Young's modulus, formation energy and elastic constant C13 of crystals of two elements

The table below lists the Young's modulus, formation energy and elastic constant C13 of 14 crystals of two elements. All values were calculated with PET-OMAD-S using UPET.

| crystal | Young's modulus (GPa) | formation energy (eV/atom) | C13 (GPa) |
|---|---|---|---|
| ZrAg (P4/nmm) | 119.00 | -0.15 | 87 |
| W3Ge4 (I4/mmm) | 321.10 | 0.00 | 125 |
| Si5Sn3 (R3m) | 77.57 | 0.13 | 36 |
| Ge2C (I4_1/amd) | 158.80 | 0.55 | 89 |
| V2Ga (I4/mmm) | 168.40 | -0.20 | 100 |
| BePd2 (I4/mmm) | 188.94 | -0.53 | 135 |
| VPt (P4/mmm) | 387.48 | -0.58 | 160 |
| HfNb2 (P-3m1) | 53.70 | 0.08 | 106 |
| TaAl3 (I4/mmm) | 202.63 | -0.31 | 47 |
| Zr5Hf (P6/mmm) | 97.59 | -0.02 | 43 |
| Cu2As (P4/nmm) | 78.48 | 0.01 | 95 |
| Ta3B2 (P4/mbm) | 403.70 | -0.72 | 154 |
| TaMo (P4/nmm) | 187.08 | -0.12 | 156 |
| TiMo3 (R-3m) | 189.30 | -0.12 | 184 |

The formation energy and the Young's modulus tend to move in opposite directions: where the formation energy is higher, the Young's modulus is mostly lower. The tendency is not without exceptions. Compare W3Ge4 with V2Ga: the formation energy of W3Ge4, 0.00 eV/atom, is higher than the -0.20 eV/atom of V2Ga, and yet the Young's modulus of W3Ge4, 321.10 GPa, is higher than that of V2Ga, 168.40 GPa. Likewise, Ge2C has a higher formation energy than Cu2As (0.55 eV/atom and 0.01 eV/atom), and still its Young's modulus is higher, at 158.80 GPa for Ge2C and 78.48 GPa for Cu2As. Among the crystals in the table, Ta3B2 has the highest Young's modulus (403.70 GPa), and HfNb2 has the lowest Young's modulus (53.70 GPa).